None of the numbers below were measured. The change in volume per atom and distance to the site's neighbours of these 18 point defects in crystals that contain arsenic were calculated with LDA in CP2K 2026.2.

| crystal | crystal structure | defect | change in volume (%) | mean distance to neighbours (Å) |
|---|---|---|---|---|
| Cd2As3I | C2/c | 25% Se | -2.98 | 2.656 |
| InAs | zinc blende | 3.7% B | -2.29 | 2.174 |
| In6As5N | P31m | Ga-doped, cell of 36 atoms | -1.35 | 1.963 |
| Al7Sb6As | R3m | 14.3% Zn | -0.88 | 2.616 |
| Ga2AsP | R3m | 12.5% Si | -0.40 | 2.340 |
| Al4AsP3 | Pm | 6.25% Zn | -0.31 | 2.361 |
| B5As2P3 | Imm2 | 16.7% S | -0.12 | 1.991 |
| Ga2In2As3P | R3m | 8.33% Ge | -0.07 | 2.510 |
| B6AsP5 | Cm | 6.67% Si | 0.38 | 1.995 |
| AlIn3As2P2 | Pmm2 | Si-doped, cell of 32 atoms | 0.41 | 2.525 |
| Ga6SbAs5 | P3m1 | In-doped, cell of 36 atoms | 1.22 | 2.594 |
| Al4Ga4SbAs7 | Pm | Sn-doped, cell of 32 atoms | 2.06 | 2.615 |
| As | R-3m | 6.25% Pb, +2.4% biaxial strain in the (0001) plane | 2.07 | 2.754 |
| In3AsP2 | Pmm2 | Se-doped, cell of 24 atoms | 2.33 | 2.706 |
| AlGa4As5 | I-4 | Pb-doped, cell of 40 atoms | 2.35 | 2.660 |
| In5As4P | I-4 | 8.33% Te | 2.47 | 2.861 |
| GaAs | zinc blende | 6.25% Sb | 3.02 | 2.725 |
| Ga4In3As5P2 | R3m | 20% Te | 5.68 | 2.745 |

The distance to the site's neighbours generally follows the change in volume per atom. Crystals with a larger change in volume per atom mostly show a larger distance to the site's neighbours, even if not all of them do. B6AsP5 with 6.67% Si and Cd2As3I with 25% Se go against this trend. B6AsP5 with 6.67% Si has the larger change in volume per atom (0.38 % against -2.98 %), yet its distance to the site's neighbours is smaller, at 1.995 Å against 2.656 Å. A further case involves Ga2In2As3P with 8.33% Ge and Al7Sb6As with 14.3% Zn: although Ga2In2As3P with 8.33% Ge has the larger change in volume per atom, -0.07 % to the -0.88 % of Al7Sb6As with 14.3% Zn, the distance to the site's neighbours of Ga2In2As3P with 8.33% Ge is smaller, 2.510 Å against 2.616 Å. No crystal in the table exceeds the change in volume per atom of Ga4In3As5P2 with 20% Te, at 5.68 %, and none falls below that of Cd2As3I with 25% Se, at -2.98 %. Split the table in two. The 7 crystals that contain gallium average 1.98 % in change in volume per atom, the others -0.02 %.